We look at the effective electron mass, minimum direct gap and effective hole mass of 8 crystals that contain selenium. The numbers are calculated, not measured. The method is TPSS, and the program is VASP. Before these calculations, all structures had been relaxed with PBE+D3(BJ). Unlike the other columns, the mean atomic mass is not computed. It is taken from the formula.

| crystal | structure | electron mass (mₑ) | minimum direct gap (eV) | hole mass (mₑ) | mean atomic mass (u) |
|---|---|---|---|---|---|
| Al2TeSe | R3m | 0.377 | 1.7 | 0.36 | 65 |
| Al4Se3S | P3m1 | 0.742 | 2.6 | 0.49 | 47 |
| WSeS | P6_3mc | 0.468 | 1.7 | 0.70 | 98 |
| BiSbTeSe2 | R-3m | 0.119 | 0.4 | 0.15 | 123 |
| GaInSe2 | R3m | 0.086 | 0.5 | 0.16 | 86 |
| MoSe2 | R3m | 0.543 | 1.5 | 0.86 | 85 |
| BiSbTeSe2 | R3m | 0.124 | 0.4 | 0.13 | 123 |
| MoSeS | P6_3mc | 0.533 | 1.6 | 0.77 | 69 |

A larger effective electron mass usually means a larger effective hole mass in this table. The link is a tendency, not an exact one. An exception appears with Al4Se3S and MoSeS. Of the two, Al4Se3S has the larger effective electron mass: 0.742 mₑ versus 0.533 mₑ. Its effective hole mass, however, is smaller: 0.49 mₑ versus 0.77 mₑ. BiSbTeSe2 (R3m) and GaInSe2 give another counterexample. Here BiSbTeSe2 (R3m) has a larger effective electron mass than GaInSe2, at 0.124 mₑ versus 0.086 mₑ. But the effective hole mass of BiSbTeSe2 (R3m) is smaller, at 0.13 mₑ versus 0.16 mₑ. The range of the effective hole mass runs from 0.13 mₑ for BiSbTeSe2 (R3m) to 0.86 mₑ for MoSe2.